Below are the maximum zone-centre phonon frequency without LO shift, volume per atom and minimum optical phonon frequency of 9 crystals of space group P6_222. We calculated them with PBEsol, using the unnamed code.

```
crystal  max. phonon at Γ, no LO shift (cm⁻¹)  volume per atom (Å³)  min. optical phonon at Γ (cm⁻¹)
CO2                                      1241                  8.05                          −244.92
SiO2                                     1175                 13.80                           −64.29
TaAl2                                     349                 16.47                           −63.59
MoPb2                                     156                 21.53                            49.58
TaAs2                                     208                 16.39                            70.91
MoSn2                                     213                 19.12                            84.95
NbSi2                                     398                 14.38                           139.53
WSi2                                      419                 13.31                           154.81
MoSi2                                     418                 13.22                           193.49
```

Of all the crystals here, MoPb2 has the largest volume per atom: 21.53 Å³. At the other end sits CO2, with 8.05 Å³. Crystals with a larger volume per atom tend to have a lower maximum zone-centre phonon frequency without LO shift. The rule is not strict. SiO2 is an exception. Its volume per atom is larger than that of MoSi2 (13.80 Å³ against 13.22 Å³). Yet its maximum zone-centre phonon frequency without LO shift is higher: 1175 cm⁻¹ against 418 cm⁻¹. The mean volume per atom is 17.96 Å³ for the 3 crystals that contain molybdenum, and 13.73 Å³ for the rest. A word on the signs. The table lists imaginary frequencies as negative numbers. Any such value shows that this form of the structure is not stable.